In this section we look at 8 point defects in crystals that contain nitrogen, whose maximum atomic spin moment and maximum gap near the Fermi level were calculated with PBEsol in the unnamed plane-wave code and are given in the table below.

| crystal | crystal structure | defect | max. spin moment of an atom (μB) | max. gap near the Fermi level (eV) |
|---|---|---|---|---|
| Mg3N2 | P6_3/mmc | C-doped, cell of 70 atoms | 0.456 | 0.678 |
| Li2PNO2 | Cmc2_1 | 25% C | 0.345 | 4.139 |
| AlN | wurtzite | Na-doped, cell of 48 atoms | 0.332 | 3.431 |
| CuPN2 | I-42d | Al-doped, cell of 32 atoms | 0.204 | 1.944 |
| HfNF | half-Heusler | Y-doped, cell of 48 atoms | 0.090 | 3.751 |
| MgCN2 | R-3m | far pair of Ge dopants, cell of 64 atoms | 0.086 | 1.788 |
| ScInN2 | Cm | N vacancy (site 3 of 6), cell of 35 atoms | 0.061 | 1.348 |
| Si3N4 | I-43d | Al-doped, cell of 56 atoms | 0.050 | 3.901 |

The maximum gap near the Fermi level ranges from 0.678 eV for C-doped Mg3N2 up to 4.139 eV for Li2PNO2 with 25% C. In this table, the maximum atomic spin moment and the maximum gap near the Fermi level show no clear relation to each other.